## Data brief: mean nearest-neighbour distance and maximum zone-centre phonon frequency without LO shift of crystals of two elements

This brief covers 17 crystals of two elements. For each, it gives mean nearest-neighbour distance and maximum zone-centre phonon frequency without LO shift. The values come from revPBE calculations run in GPAW.

```
crystal               mean nearest-neighbour distance (Å)  max. phonon at Γ, no LO shift (cm⁻¹)
Hf2Pd (I4/mmm)                                     2.9099                                   165
GaBi (zinc blende)                                 2.8136                                   167
BaSi2 (CdI2 type)                                  2.7609                                   378
BaF2 (fluorite)                                    2.7500                                   224
Mg2Pt (antifluorite)                               2.7393                                   263
GaSb (zinc blende)                                 2.7101                                   208
GeSn (zinc blende)                                 2.7078                                   214
AlRu (CsCl type)                                   2.6155                                   305
AlCo (CsCl type)                                   2.4888                                   323
RuSi2 (fluorite)                                   2.4713                                   244
GaP (zinc blende)                                  2.4149                                   347
CdF2 (fluorite)                                    2.3973                                   273
InF3 (ReO3 type)                                   2.1066                                   487
VO2 (fluorite)                                     2.0749                                   537
ZrO2 (P4_2/nmc)                                    2.0741                                   612
GaN (zinc blende)                                  2.0012                                   547
VH (rock salt)                                     1.9852                                   980
```

Sorting by maximum zone-centre phonon frequency without LO shift roughly reverses the order by mean nearest-neighbour distance. The crystals with a higher maximum zone-centre phonon frequency without LO shift mostly show a smaller mean nearest-neighbour distance. BaSi2 and RuSi2 form an exception. BaSi2 has a higher maximum zone-centre phonon frequency without LO shift (378 cm⁻¹ against 244 cm⁻¹). Its mean nearest-neighbour distance is larger all the same (2.7609 Å against 2.4713 Å).